For 18 crystals that contain tantalum, we calculated the maximum zone-centre phonon frequency without LO shift, c-axis Drude plasma energy, product of resistivity and mean free path and volume per atom with PBE, using VASP. The results are given below.

| crystal | structure | max. phonon at Γ, no LO shift (cm⁻¹) | c-axis Drude plasma energy (eV) | resistivity × mean free path (×10⁻¹⁶ Ω m²) | volume per atom (Å³) |
|---|---|---|---|---|---|
| TaGa3 | I4/mmm | 214.52 | 2.71 | 33.4 | 16.057 |
| TaNbB2 | R-3m | 683.68 | 4.20 | 19.8 | 12.202 |
| TaNi2 | I4/mmm | 247.74 | 3.85 | 13.3 | 13.264 |
| Hf2TaC3 | I4/mmm | 644.28 | 5.72 | 13.2 | 12.043 |
| ZrTaSi2 | R-3m | 360.76 | 4.28 | 13.1 | 18.279 |
| TiTaAl2 | P4/mmm | 304.18 | 5.14 | 10.1 | 16.411 |
| ZrTaC2 | P4/mmm | 616.84 | 6.51 | 10.0 | 12.034 |
| TaCo2Rh | P4/mmm | 246.93 | 4.61 | 10.0 | 12.974 |
| TiTaRu2 | P4/mmm | 264.30 | 4.70 | 9.9 | 15.261 |
| HfTaC2 | P4/mmm | 627.81 | 6.80 | 9.9 | 11.804 |
| TiTaCo2 | P4/mmm | 271.35 | 3.37 | 9.8 | 13.505 |
| TaNi2Ru | P4/mmm | 251.87 | 4.78 | 9.8 | 13.217 |
| TiTaC2 | P4/mmm | 618.68 | 6.21 | 9.4 | 10.746 |
| TiTaAlRu | P4mm | 280.23 | 2.64 | 9.3 | 16.122 |
| HfTa2C3 | I4/mmm | 638.09 | 6.96 | 9.3 | 11.611 |
| TaNbC2 | R-3m | 653.82 | 6.66 | 7.9 | 11.250 |
| TaNbRu2 | P4/mmm | 198.58 | 5.44 | 7.8 | 16.066 |
| TaCo2Ru | P4/mmm | 228.40 | 5.52 | 6.7 | 12.982 |

The c-axis Drude plasma energy is highest for HfTa2C3 (6.96 eV) and lowest for TiTaAlRu (2.64 eV). Crystals with a larger volume per atom tend to have a lower c-axis Drude plasma energy. The trend does not hold for TiTaAl2 and TaNi2. Although the volume per atom of TiTaAl2 is larger (16.411 Å³ compared with 13.264 Å³), its c-axis Drude plasma energy is higher, at 5.14 eV against 3.85 eV. The comparison of TaNbRu2 with TaNbB2 gives another counterexample. Of the two, TaNbRu2 has the larger volume per atom, 16.066 Å³ against 12.202 Å³. Its c-axis Drude plasma energy, however, is higher than that of TaNbB2, 5.44 eV against 4.20 eV. TaGa3 and TaNbRu2 have nearly the same volume per atom (16.057 Å³ and 16.066 Å³) but clearly different values of the c-axis Drude plasma energy (2.71 eV and 5.44 eV). In the series TiTaC2 6.21 eV, ZrTaC2 6.51 eV, HfTaC2 6.80 eV, the c-axis Drude plasma energy rises at each step down the group. Crystals that contain carbon, 6 in number, have a mean c-axis Drude plasma energy of 6.48 eV, whereas the others have one of 4.27 eV.